**Computed values for crystals of space group Pmc2_1: Poisson's ratio, transverse speed of sound, density and longitudinal speed of sound**

Using MACE-MPA-0 as implemented in MACE, the Poisson's ratio, transverse speed of sound, density and longitudinal speed of sound were computed for 10 crystals of space group Pmc2_1. The table summarizes these values.

| crystal | Poisson's ratio | transverse speed of sound (km/s) | density (g/cm³) | longitudinal speed of sound (km/s) |
|---|---|---|---|---|
| TaGaO4 | 0.26 | 2.5 | 6.89 | 4.5 |
| Ru2SiGe | 0.27 | 3.5 | 8.71 | 6.2 |
| YTaSiGe | 0.27 | 3.0 | 8.30 | 5.3 |
| YTaGe2 | 0.29 | 2.6 | 8.95 | 4.9 |
| La2Te2BrCl | 0.30 | 2.1 | 6.05 | 3.9 |
| Ni2SiGe | 0.30 | 3.1 | 7.04 | 5.8 |
| NiPtSiGe | 0.32 | 2.5 | 10.19 | 4.8 |
| TaWSi2 | 0.34 | 2.6 | 11.92 | 5.2 |
| Ta2NbP3 | 0.35 | 2.3 | 9.48 | 4.7 |
| Pt2SiGe | 0.36 | 2.0 | 12.77 | 4.3 |

- The highest density in the table belongs to Pt2SiGe (12.77 g/cm³), while La2Te2BrCl has the lowest (6.05 g/cm³).
- The Poisson's ratio and the density tend to rise together: most crystals with a higher Poisson's ratio also have a higher density.
- A case that does not fit is that of La2Te2BrCl and Ru2SiGe. The Poisson's ratio is 0.30 for La2Te2BrCl and 0.27 for Ru2SiGe, and the density is 6.05 g/cm³ and 8.71 g/cm³, so the crystal with the higher Poisson's ratio here has the lower density.
- Of the crystals listed, 6 contain silicon. Their mean density is 9.82 g/cm³, while the mean for all others is 7.84 g/cm³.